The following table covers 12 films that contain rubidium. It shows their calculated ionisation energy and band gap, obtained with HSE06 in VASP 6.6.1. The crystal structures were relaxed beforehand with PBE, a different method from the one used for these values.

```json
[
  {"crystal": "Rb2PdC2(11-20)", "crystal structure": "P-3m1", "film": "10.9 Å", "ionisation energy (eV)": 2.92, "band gap (eV)": 1.71},
  {"crystal": "Rb2TiCl6(111)", "crystal structure": "Fm-3m", "film": "17.7 Å", "ionisation energy (eV)": 7.66, "band gap (eV)": 3.55},
  {"crystal": "RbKAu2(110)", "crystal structure": "Heusler", "film": "8.7 Å", "ionisation energy (eV)": 3.68, "band gap (eV)": 0.95},
  {"crystal": "Rb2SnF6(11-20)", "crystal structure": "P-3m1", "film": "9.3 Å", "ionisation energy (eV)": 9.85, "band gap (eV)": 7.09},
  {"crystal": "Rb2KF3(001)", "crystal structure": "–", "film": "8 Å, Rb at the surface", "ionisation energy (eV)": 6.91, "band gap (eV)": 6.07},
  {"crystal": "CsRbICl(11-20)", "crystal structure": "R3m", "film": "5.1 Å", "ionisation energy (eV)": 6.04, "band gap (eV)": 4.66},
  {"crystal": "Cs2RbTlI4(11-20)", "crystal structure": "–", "film": "11 Å, Tl at the surface", "ionisation energy (eV)": 5.95, "band gap (eV)": 4.34},
  {"crystal": "RbNaTiF6(110)", "crystal structure": "F-43m", "film": "9.0 Å", "ionisation energy (eV)": 9.97, "band gap (eV)": 6.33},
  {"crystal": "RbAlF4(100)", "crystal structure": "P4/mbm", "film": "10.4 Å", "ionisation energy (eV)": 9.06, "band gap (eV)": 7.95},
  {"crystal": "Rb2SnBr6(111)", "crystal structure": "Fm-3m", "film": "12.7 Å", "ionisation energy (eV)": 7.26, "band gap (eV)": 2.55},
  {"crystal": "CsRbI2(11-20)", "crystal structure": "–", "film": "11 Å, Rb at the surface", "ionisation energy (eV)": 5.93, "band gap (eV)": 4.36},
  {"crystal": "RbBH4(001)", "crystal structure": "F-43m", "film": "7.0 Å", "ionisation energy (eV)": 7.53, "band gap (eV)": 6.69}
]
```

For the ionisation energy, the two ends of the range are RbNaTiF6(110) and Rb2PdC2(11-20). RbNaTiF6(110) sits at the top with 9.97 eV, and Rb2PdC2(11-20) sits at the bottom with 2.92 eV. Most crystals with a higher ionisation energy also have a larger band gap. This is a tendency, not a strict rule. Not every pair fits. Compare Rb2TiCl6(111) (ionisation energy 7.66 eV, band gap 3.55 eV) with Rb2KF3(001) (ionisation energy 6.91 eV, band gap 6.07 eV). The ionisation energy is higher for Rb2TiCl6(111), and yet the band gap is smaller. Rb2TiCl6(111) has an ionisation energy of 7.66 eV and RbBH4(001) one of 7.53 eV, so the two are nearly equal in this respect. Their band gap tells a different story: 3.55 eV for Rb2TiCl6(111), 6.69 eV for RbBH4(001).